Crystals that contain arsenic: effective electron mass and effective hole mass

The table lists effective electron mass and effective hole mass for 8 crystals that contain arsenic, calculated with r2SCAN in the unnamed code. All structures were relaxed with PBEsol before these calculations. Atomic masses were taken from the formulas. They are not calculation output.

\begin{tabular}{lrrrr}
\hline
crystal & structure & electron mass (mₑ) & hole mass (mₑ) & mean atomic mass (u) \\
\hline
Al2In4As3P3 & Cm & 0.10 & 0.19 & 69 \\
Ba3B2As4 & P2\_12\_12\_1 & 0.71 & 1.68 & 81 \\
LiAsP3HO10 & C2 & 0.85 & 1.19 & 21 \\
Ba2PbAs2 & Cmc2\_1 & 0.37 & 0.30 & 126 \\
ScAl2Ga3As6 & P3m1 & 0.59 & 0.30 & 63 \\
Ba2Ca3As2O2 & I4/mmm & 0.57 & 0.90 & 64 \\
SrAgAs & P4\_2/mmc & 0.18 & 0.59 & 90 \\
AlGa5As3P3 & Cm & 0.14 & 0.21 & 58 \\
\hline
\end{tabular}

Of all entries, LiAsP3HO10 shows the largest effective electron mass (0.85 mₑ) and Al2In4As3P3 the smallest (0.10 mₑ). In most pairs of crystals, the one with the larger effective electron mass also has the larger effective hole mass.

Compare ScAl2Ga3As6 and SrAgAs: effective electron mass is 0.59 mₑ and 0.18 mₑ, effective hole mass is 0.30 mₑ and 0.59 mₑ. So ScAl2Ga3As6 has the larger effective electron mass but the smaller effective hole mass. For the 3 crystals that contain aluminium, the mean effective electron mass comes to 0.28 mₑ. The other crystals give 0.54 mₑ.